# Summary: density and volume per atom of crystals of two elements

I calculated the density and volume per atom of 7 crystals of two elements with PBE, using the unnamed plane-wave code, and the values are collected below. The mean atomic mass requires no calculation beyond the formula itself.

```
crystal,structure,density (g/cm³),volume per atom (Å³),mean atomic mass (u)
BP,P4/mmm,3.2,10.8,20.89
Si2Se,P-6m2,3.8,19.7,45.05
GaP2,F-43m,4.0,18.2,43.89
Ti3H2,R-3m,4.4,10.9,29.12
AgB,Fd-3m,7.5,13.2,59.34
Bi2S,Cmmm,8.5,29.4,150.01
Hf2O3,Pc,10.0,13.5,81.00
```

Most crystals with a larger volume per atom also have a higher mean atomic mass. Compared with Hf2O3, Si2Se has a larger volume per atom (19.7 Å³ against 13.5 Å³) and still a mean atomic mass that is lower (45.05 u against 81.00 u). Bi2S has the largest volume per atom in the table (29.4 Å³), and BP has the smallest volume per atom (10.8 Å³).